# Computed formation energy, density and mean nearest-neighbour distance for a set of crystals of four elements

The table lists 20 crystals of four elements with their formation energy, density and mean nearest-neighbour distance, calculated with PBEsol in VASP 6.6.1. Mean atomic masses are taken from the formulas, not from the calculations.

```
crystal             formation energy (eV/atom)  mean atomic mass (u)  density (g/cm³)  mean nearest-neighbour distance (Å)
Ga4SbAsP4 (R3m)                          -0.16                  59.9              4.5                                2.394
K2GaCuCl6 (Fm-3m)                        -1.34                  42.4              3.1                                2.606
Sc3Cu2AuSi3 (Amm2)                       -0.76                  60.4              6.4                                2.540
In4As2PN (R3m)                            0.00                  81.8              5.6                                2.432
ScInTe2Se (P2/m)                         -0.70                  98.8              6.2                                2.833
YCo3NiB (P6/mmm)                         -0.36                  55.9              7.9                                2.223
K3Bi2SbO9 (P4/mmm)                       -1.30                  53.4              6.3                                2.214
Rb2SnBrCl5 (I4mm)                        -1.52                  60.8              3.4                                2.721
ZrHfPdSi (Pm)                            -0.71                 101.1              9.4                                2.622
BaMoB2O6 (R-3)                           -2.44                  35.1              4.7                                1.580
Ga5InAs3P3 (Pm)                          -0.32                  65.1              4.9                                2.391
LuScBiP (P2_1/m)                         -1.12                 115.0              8.3                                2.737
CdHgAs2P2 (C222)                          0.00                  87.5              6.2                                2.391
TaCr3CN3 (P3m1)                          -0.60                  48.9              9.3                                2.039
Nb6SiC2O3 (C2)                           -0.99                  54.8              7.6                                2.236
K2SI3Br3 (R3m)                           -0.86                  81.2              4.0                                2.824
La6ZnSiC2 (P4/mmm)                       -0.15                  95.1              6.0                                2.748
CdSn2TeSe2 (Imm2)                        -0.37                 105.9              6.6                                2.885
Sr2TaSnO6 (P4/mmm)                       -2.63                  57.1              6.9                                2.181
Na2Cd3Se3S (R3m)                         -0.68                  72.5              4.5                                2.632
```

The largest mean nearest-neighbour distance in the table is found for CdSn2TeSe2 (2.885 Å), the smallest for BaMoB2O6 (1.580 Å). Where the mean nearest-neighbour distance is larger, the mean atomic mass is mostly higher too. Against the tendency, the mean atomic mass of K2GaCuCl6 is lower than that of Sr2TaSnO6 (42.4 u against 57.1 u), although K2GaCuCl6 has the larger mean nearest-neighbour distance (2.606 Å against 2.181 Å).